Calculated substitution energy, gap between filled and empty levels and maximum atomic spin moment of lead-doped crystals

Here we compare 6 lead-doped crystals by their substitution energy, gap between filled and empty levels and maximum atomic spin moment. The values are not measured but calculated, with r2SCAN in VASP.

```
crystal     crystal structure                             defect  substitution energy (eV)  gap between filled and empty levels (eV)  max. spin moment of an atom (μB)
GaInSe2                     –  Pb-doped, sheet, cell of 32 atoms                     1.362                                     0.592                               0.2
LiTaO3                    R3c         Pb-doped, cell of 40 atoms                     5.285                                     0.000                               0.1
Mg2InAgTe4              I-42m         Pb-doped, cell of 40 atoms                     1.120                                     0.124                               0.1
MnBi2Se4                 C2/m         Pb-doped, cell of 28 atoms                    -0.165                                     0.000                               4.4
AlGa2InO6                  R3         Pb-doped, cell of 40 atoms                     7.461                                     0.000                               0.2
Al2O3                     R3m         Pb-doped, cell of 35 atoms                     7.003                                     0.210                               0.3
```

In this table, maximum atomic spin moment and gap between filled and empty levels show no clear relation to each other.

Each defect is taken to be neutral, and its energy is calculated for atoms exchanged with the pure elements.